Listed below are 9 crystals of two elements together with their minimum direct gaps. These quantities were computed with rSCAN, and the calculations were run in GPAW 26.7.0. The atomic positions and cell shapes were taken from earlier relaxations carried out with LDA. Of the quantities listed, the mean atomic mass alone is taken from the formula and not from the calculations.

```
crystal    structure  minimum direct gap (eV)  mean atomic mass (u)
TlS           I4/mcm                    0.947                118.22
SiSn        wurtzite                    0.510                 73.40
ZnSe     zinc blende                    2.113                 72.18
ZnSe        wurtzite                    2.169                 72.18
HfO2        P4_2/nmc                    5.370                 70.16
SnO2        P4_2/nmc                    1.946                 50.24
ZrO2        P4_2/nmc                    4.708                 41.07
TiO2        I4_1/amd                    2.930                 26.62
Al2O3           R-3c                    7.303                 20.39
```

- A larger minimum direct gap is, for the most part, accompanied by a lower mean atomic mass.
- A counterexample is provided by ZnSe (wurtzite) and SnO2. With a minimum direct gap of 2.169 eV, ZnSe (wurtzite) exceeds the 1.946 eV of SnO2 in this respect, yet its mean atomic mass is higher: 72.18 u, as opposed to 50.24 u for SnO2.
- In the comparison of HfO2 with TiO2, the expected relation is again not observed: HfO2 shows the larger minimum direct gap (5.370 eV versus 2.930 eV), and yet its mean atomic mass of 70.16 u is higher than the value of 26.62 u for TiO2.
- Among the crystals in the table, Al2O3 has the largest minimum direct gap, at 7.303 eV, and SiSn has the smallest minimum direct gap, at 0.510 eV.